## The electron affinity, ionisation energy and minimum direct gap of films with (11-20) faces

For 12 films with (11-20) faces I calculated the electron affinity, ionisation energy and minimum direct gap with HSE06@PBE, using GPAW, and the following table sets out the results. Before these calculations, the structures had been relaxed with another method, namely PBE.

| crystal | crystal structure | film | electron affinity (eV) | ionisation energy (eV) | minimum direct gap (eV) |
|---|---|---|---|---|---|
| LaYO3(11-20) | P3m1 | 3.8 Å | 1.281 | 5.6 | 4.6 |
| ZnBeO2(11-20) | P3m1 | 4.5 Å | 3.249 | 7.6 | 4.4 |
| Y2SO2(11-20) | P-3m1 | 3.8 Å | 1.939 | 5.8 | 3.9 |
| Mg2SeS(11-20) | R3m | 8.3 Å | 3.090 | 6.9 | 3.9 |
| AlGaO3(11-20) | R3c | 7.4 Å | 4.593 | 8.4 | 3.8 |
| Zn3Se2S(11-20) | P3m1 | 4.0 Å | 3.138 | 6.7 | 3.6 |
| CdZnS2(11-20) | P3m1 | 8.0 Å | 3.811 | 6.9 | 3.1 |
| ZnSe(11-20) | wurtzite | 8.1 Å | 3.561 | 6.6 | 3.0 |
| Ga2AsP(11-20) | P3m1 | 7.9 Å | 3.546 | 5.7 | 2.4 |
| ZnCdSe2(11-20) | R3m | 8.4 Å | 4.008 | 6.4 | 2.3 |
| AlGa2Sb3(11-20) | P3m1 | 4.4 Å | 3.594 | 5.2 | 1.8 |
| AlGaSbAs(11-20) | R3m | 6.3 Å | 4.574 | 5.2 | 0.8 |

If I compare two crystals from the table, the one with the larger minimum direct gap more often than not has the smaller electron affinity. I would point to AlGaO3(11-20) and Ga2AsP(11-20) as a case that goes against this. Although AlGaO3(11-20) has the larger minimum direct gap (3.8 eV, compared with 2.4 eV), its electron affinity (4.593 eV) is larger than that of Ga2AsP(11-20) (3.546 eV). Of the crystals in the table, LaYO3(11-20) has the largest minimum direct gap (4.6 eV) and AlGaSbAs(11-20) the smallest (0.8 eV).